We ran PBEsol calculations in VASP for 14 crystals that contain hydrogen, and the table shows the resulting mean nearest-neighbour distance, band gap and formation energy. Unlike the other columns, the mean atomic mass is worked out from the formula alone.

| crystal | structure | mean atomic mass (u) | mean nearest-neighbour distance (Å) | band gap (eV) | formation energy (eV/atom) |
|---|---|---|---|---|---|
| CuP2HO6 | R32 | 22.2 | 1.6998 | 0.00 | −1.1176 |
| MgPb2H6 | I4/mmm | 49.4 | 2.0899 | 0.00 | 0.2753 |
| Li4MoH4 | I4/m | 14.2 | 1.8292 | 0.00 | −0.1406 |
| CaPdH3 | cubic perovskite | 29.9 | 1.9911 | 0.00 | −0.6034 |
| BiHF2 | P4/mmm | 62.0 | 2.1991 | 0.00 | −1.3632 |
| ScTaH2 | Pmmm | 57.0 | 1.9225 | 0.00 | −0.3428 |
| Li4RhH4 | I4/m | 15.0 | 1.8027 | 0.00 | −0.4505 |
| Ca3Ga3GeSn2H3 | R3 | 53.5 | 2.1120 | 0.34 | −0.4475 |
| SrAgHS | P4/nmm | 57.1 | 2.5469 | 1.33 | −0.8250 |
| ScBiH6 | Fm-3m | 32.5 | 1.9834 | 1.59 | 0.2272 |
| LaH3O3 | P6_3/m | 27.1 | 1.1992 | 3.68 | −2.0294 |
| YScH6O6 | P-6 | 16.9 | 1.1690 | 4.03 | −1.9831 |
| CaH12Cl2O6 | P321 | 10.4 | 1.1686 | 5.07 | −1.3159 |
| KHSO4 | P2_1/c | 19.5 | 1.5146 | 5.66 | −1.6686 |

If you sort by mean nearest-neighbour distance, SrAgHS comes out on top with 2.5469 Å, while CaH12Cl2O6 sits at the bottom with 1.1686 Å. Crystals with a larger mean nearest-neighbour distance tend to have a higher mean atomic mass as well, though not in every case. An example that goes the other way: the mean nearest-neighbour distance of Li4MoH4 (1.8292 Å) is larger than that of LaH3O3 (1.1992 Å), and still Li4MoH4 has a lower mean atomic mass, 14.2 u compared with 27.1 u.

Keep in mind that PBEsol tends to give band gaps below the measured values.